My calculations with PET-OMAD-S in UPET gave the surface energy and mean nearest-neighbour distance of the 16 films with (001) faces shown in the table.

```
crystal       crystal structure    film  surface energy (J/m²)  mean nearest-neighbour distance (Å)
ZrTa2C3(001)               Immm   4.8 Å                    4.2                                 2.20
Tc(001)                     fcc   9.7 Å                    3.3                                 2.62
Ta6Mo(001)                 C2/m  21.7 Å                    2.9                                 2.74
NbW2Si6(001)               C2/m  18.1 Å                    2.7                                 2.56
Nb(001)                     bcc   9.8 Å                    2.4                                 2.77
RuGe(001)                 P2_13  12.2 Å                    1.9                                 2.45
Cu5Pt(001)                 P2/m  18.7 Å                    1.8                                 2.52
TiAl4Mo(001)               C2/m  18.1 Å                    1.8                                 2.63
ZrN(001)              rock salt  20.4 Å                    1.4                                 2.25
TiN(001)              rock salt  10.5 Å                    1.4                                 2.06
ZrO2(001)              I4_1/amd  13.3 Å                    1.2                                 2.06
Si(001)                I4_1/amd  12.4 Å                    1.1                                 2.43
NaTaO3(001)                Pnma   5.5 Å                    1.0                                 1.96
BaPtGe(001)               P2_13  13.7 Å                    0.9                                 2.65
ScSb(001)             rock salt  11.8 Å                    0.6                                 2.86
PdSe2(001)                 Pa-3   9.4 Å                    0.3                                 2.45
```

Comparing the mean nearest-neighbour distance with the surface energy, I did not see a consistent pattern in these crystals. The mean surface energy is 2.7 J/m² among the 3 crystals that contain tantalum and 1.6 J/m² among those that do not.